The table lists band gaps for 9 crystals that contain iodine, calculated with PBEsol in Quantum ESPRESSO. Prior to these runs, each structure was relaxed with LDA. Mean atomic masses come directly from the formulas, not from the calculations.

| crystal | mean atomic mass (u) | band gap (eV) |
|---|---|---|
| FePb2I6 (Fm-3m) | 136.85 | 0.000 |
| Sr2FeI6 (Fm-3m) | 110.28 | 0.503 |
| Cs2Nb2I3Br3 (Amm2) | 107.20 | 0.690 |
| Cs2Ge2I3Br3 (Cm) | 103.15 | 0.197 |
| Cs2Ge2I2Br3Cl (P1) | 94.00 | 0.153 |
| RbKIBr (R3m) | 82.84 | 3.887 |
| K2IBr (C2/m) | 71.25 | 4.011 |
| K4I2BrCl (Cm) | 65.69 | 4.017 |
| K2ICl (C2/m) | 60.14 | 4.034 |

Crystals whose mean atomic mass is higher tend to have a smaller band gap. One case against the tendency is Sr2FeI6 versus Cs2Ge2I2Br3Cl: mean atomic mass 110.28 u against 94.00 u, but band gap 0.503 eV against 0.153 eV, so the band gap of Sr2FeI6 is larger. For the 4 entries that contain potassium, the mean band gap comes to 3.987 eV, compared with 0.309 eV for the rest.

Band gaps from PBEsol tend to fall below measured ones.